Maximum atomic spin moment and work function for a set of films that contain cobalt

We calculate the maximum atomic spin moment and work function of 12 films that contain cobalt. We use PBEsol and run the calculations in Quantum ESPRESSO 7.5. The table below shows the results.

```
crystal,crystal structure,film,max. spin moment of an atom (μB),work function (eV)
Co3Cu2Si4(110),–,"11 Å, Cu at the surface",0.50,4.73
CoNi2Cu2(110),I4/mmm,6.9 Å,1.87,4.83
Co2Cu(11-20),CdI2 type,6.2 Å,1.88,4.53
AlCoPt(100),I4mm,6.9 Å,1.90,4.78
CoNi(10-10),R-3m,3.5 Å,1.91,4.79
Co2Rh(001),Immm,3.8 Å,1.94,4.38
CoF2(001),rutile,8.0 Å,2.52,4.76
MnCoB2(100),Pmn2_1,6.0 Å,2.56,5.02
FeCo3(001),C2/c,6.1 Å,2.75,5.21
Fe2CoNi(100),I-4m2,5.2 Å,2.87,4.66
FeCo6(11-20),R-3m,3.7 Å,2.88,4.39
MnCoRhSi(110),–,"8 Å, Rh at the surface",3.45,4.81
```

Co3Cu2Si4(110) shows the smallest maximum atomic spin moment, 0.50 μB. MnCoRhSi(110) shows the largest, 3.45 μB. The work function neither rises nor falls in any clear way with the maximum atomic spin moment here. The mean maximum atomic spin moment is 1.42 μB for the 3 crystals that contain copper and 2.53 μB for all others.